For each of 12 crystals that contain bismuth, the table shows the formation energy, density and volume per atom. These are calculated values (PBEsol, VASP 6.6.1). Whether every one of these crystals can actually be made is beyond what these calculations show. Some exist only on paper.

\begin{tabular}{lrrr}
\hline
crystal & formation energy (eV/atom) & density (g/cm³) & volume per atom (Å³) \\
\hline
LaFe2BiO6 (R32) & -1.8808 & 8.2 & 11.20 \\
TiFeRuBiO6 (R3) & -1.6046 & 7.4 & 11.39 \\
LiBiO2 (I4\_1/amd) & -1.4488 & 7.8 & 13.27 \\
InFeBi2O6 (R3) & -1.3461 & 8.5 & 13.36 \\
TaSn2BiO6 (Fm-3m) & -1.5669 & 7.9 & 15.24 \\
CdGeBiP (R3m) & 0.0835 & 7.1 & 24.72 \\
Ge2BiSbTeSe4 (Cm) & -0.2088 & 6.4 & 26.66 \\
GeBi2Te2S2 (I-4m2) & -0.0941 & 7.1 & 27.20 \\
Al4Bi2SbP (I-42m) & -0.0756 & 5.0 & 27.93 \\
Bi2Se (P-3m1) & -0.1659 & 9.1 & 30.06 \\
Na2ScBiSb (P4/nmm) & -0.1535 & 4.6 & 30.23 \\
Al2BiSb (Pm) & 0.0019 & 5.2 & 30.60 \\
\hline
\end{tabular}

- On the whole, the formation energy and the volume per atom rise together, though not in every case.
- CdGeBiP and Bi2Se are an exception. CdGeBiP has a higher formation energy than Bi2Se (0.0835 eV/atom and −0.1659 eV/atom), but a smaller volume per atom (24.72 Å³ and 30.06 Å³).
- The 5 crystals that contain oxygen have a mean volume per atom of 12.89 Å³, the rest one of 28.20 Å³.